Calculated gap between filled and empty levels and maximum shift of a host atom for point defects in crystals that contain silicon

Each row of the table is one of 7 point defects in crystals that contain silicon, and the columns give the gap between filled and empty levels and maximum shift of a host atom. All values come from calculations with PBEsol, run in VASP.

| crystal | crystal structure | defect | gap between filled and empty levels (eV) | max. shift of a host atom (Å) |
|---|---|---|---|---|
| SiO2 | Pna2_1 | H interstitial, cell of 25 atoms | 3.5 | 0.03 |
| AlSiP3 | Pnma | P-on-Si antisite, cell of 40 atoms | 0.0 | 0.03 |
| Si7GeSn2 | Imm2 | Ge-on-Si antisite (site 4 of 7), cell of 30 atoms | 0.0 | 0.04 |
| SiGeO4 | Pmmm | Si-on-Ge antisite (site 2 of 2), cell of 36 atoms | 3.0 | 0.08 |
| HfSi2GeO8 | Pmm2 | Ge-on-Si antisite (site 2 of 4), cell of 24 atoms | 2.7 | 0.10 |
| Si13Sn | R3m | Sn-on-Si antisite (site 4 of 13), cell of 42 atoms | 0.0 | 0.18 |
| Hf4Si2GeSnO16 | P-4m2 | O vacancy (site 2 of 4), cell of 23 atoms | 2.2 | 0.49 |

Among the crystals, 3 contain tin. Their mean maximum shift of a host atom is 0.24 Å, compared with 0.06 Å for the others. The gap between filled and empty levels does not follow the maximum shift of a host atom in any clear way here.